**Calculated ionisation energy, minimum direct gap and electron affinity of films that contain lead**

Values of ionisation energy, minimum direct gap and electron affinity are given for 15 films that contain lead. They were obtained from HSE06 calculations run in VASP. Crystal structures were relaxed beforehand with PBEsol.

```json
[
  {"crystal": "SrPbF4(001)", "crystal structure": "–", "film": "8 Å, Sr at the surface", "ionisation energy (eV)": 7.307, "minimum direct gap (eV)": 6.148, "electron affinity (eV)": 1.40},
  {"crystal": "CdPbF4(001)", "crystal structure": "–", "film": "8 Å, Cd at the surface", "ionisation energy (eV)": 8.247, "minimum direct gap (eV)": 5.629, "electron affinity (eV)": 3.04},
  {"crystal": "CdPb3S4(11-20)", "crystal structure": "R-3m", "film": "4.1 Å", "ionisation energy (eV)": 5.531, "minimum direct gap (eV)": 2.886, "electron affinity (eV)": 2.74},
  {"crystal": "SnPb2Se3(11-20)", "crystal structure": "P-3m1", "film": "4.3 Å", "ionisation energy (eV)": 4.988, "minimum direct gap (eV)": 1.952, "electron affinity (eV)": 3.17},
  {"crystal": "Sn2PbSe3(11-20)", "crystal structure": "P-3m1", "film": "4.2 Å", "ionisation energy (eV)": 5.061, "minimum direct gap (eV)": 1.941, "electron affinity (eV)": 3.30},
  {"crystal": "Sn2PbS3(11-20)", "crystal structure": "P-3m1", "film": "8.2 Å", "ionisation energy (eV)": 4.730, "minimum direct gap (eV)": 1.536, "electron affinity (eV)": 3.29},
  {"crystal": "Pb3SeS2(001)", "crystal structure": "Immm", "film": "12.7 Å", "ionisation energy (eV)": 4.817, "minimum direct gap (eV)": 1.502, "electron affinity (eV)": 3.32},
  {"crystal": "SrPbTe2(110)", "crystal structure": "–", "film": "9 Å, Pb at the surface", "ionisation energy (eV)": 5.362, "minimum direct gap (eV)": 1.428, "electron affinity (eV)": 4.15},
  {"crystal": "SnPb4Se5(010)", "crystal structure": "R-3m", "film": "8.6 Å", "ionisation energy (eV)": 4.798, "minimum direct gap (eV)": 1.357, "electron affinity (eV)": 3.49},
  {"crystal": "GePbSeS(100)", "crystal structure": "Pmn2_1", "film": "6.1 Å", "ionisation energy (eV)": 4.637, "minimum direct gap (eV)": 1.351, "electron affinity (eV)": 3.81},
  {"crystal": "PbSe(001)", "crystal structure": "–", "film": "9 Å, Pb at the surface", "ionisation energy (eV)": 4.852, "minimum direct gap (eV)": 1.338, "electron affinity (eV)": 3.51},
  {"crystal": "Pb4Se3S(110)", "crystal structure": "P4/mmm", "film": "15.1 Å", "ionisation energy (eV)": 4.655, "minimum direct gap (eV)": 1.157, "electron affinity (eV)": 3.50},
  {"crystal": "Sn2PbSe2S(10-10)", "crystal structure": "P-3m1", "film": "7.3 Å", "ionisation energy (eV)": 5.197, "minimum direct gap (eV)": 1.028, "electron affinity (eV)": 4.27},
  {"crystal": "SnPb2TeSe2(010)", "crystal structure": "Immm", "film": "13.1 Å", "ionisation energy (eV)": 4.186, "minimum direct gap (eV)": 0.899, "electron affinity (eV)": 3.46},
  {"crystal": "Ge2Pb3Te5(11-20)", "crystal structure": "–", "film": "11 Å, Ge at the surface", "ionisation energy (eV)": 4.794, "minimum direct gap (eV)": 0.368, "electron affinity (eV)": 4.43}
]
```

Of the crystals listed, SrPbF4(001) has the largest minimum direct gap (6.148 eV) and Ge2Pb3Te5(11-20) the smallest (0.368 eV). A larger minimum direct gap mostly goes with a smaller electron affinity in these crystals. An exception is SrPbTe2(110): its minimum direct gap is larger than that of SnPb2TeSe2(010) (1.428 eV against 0.899 eV), yet its electron affinity is larger (4.15 eV against 3.46 eV). The 9 crystals that contain selenium have a mean minimum direct gap of 1.392 eV, the remaining ones 2.999 eV.